The table lists the refractive index and elastic constant C11 of 10 crystals that contain cobalt, calculated with PBEsol in VASP 6.6.1.

| crystal | long-wavelength refractive index | C11 (GPa) |
|---|---|---|
| TiCoP (half-Heusler) | 4.256 | 334.17 |
| TiCoBi (half-Heusler) | 4.708 | 247.14 |
| ZrCoBi (half-Heusler) | 4.484 | 260.61 |
| ZrCoSb (half-Heusler) | 4.268 | 293.36 |
| ZrTiCo2As2 (P-4m2) | 4.328 | 298.28 |
| TiCoSb (half-Heusler) | 4.454 | 286.14 |
| ZrTiCo2P2 (P-4m2) | 4.251 | 325.89 |
| HfCoBi (half-Heusler) | 4.445 | 265.50 |
| TiCoAs (half-Heusler) | 4.356 | 303.88 |
| ZrCoAs (half-Heusler) | 4.244 | 299.81 |

The highest refractive index in the table is found for TiCoBi, with 4.708. The lowest refractive index is that of ZrCoAs, with 4.244. A higher elastic constant C11 is mostly accompanied by a lower refractive index in this table. One deviation concerns TiCoP and ZrCoAs: with 334.17 GPa against 299.81 GPa, TiCoP has the higher elastic constant C11, yet its refractive index, 4.256, is higher than the 4.244 of ZrCoAs. The same deviation occurs for TiCoAs relative to ZrCoSb. The higher elastic constant C11 belongs to TiCoAs (303.88 GPa vs. 293.36 GPa), but its refractive index is higher (4.356 vs. 4.268). The mean refractive index is 4.546 over the 3 entries that contain bismuth and 4.308 over all other entries.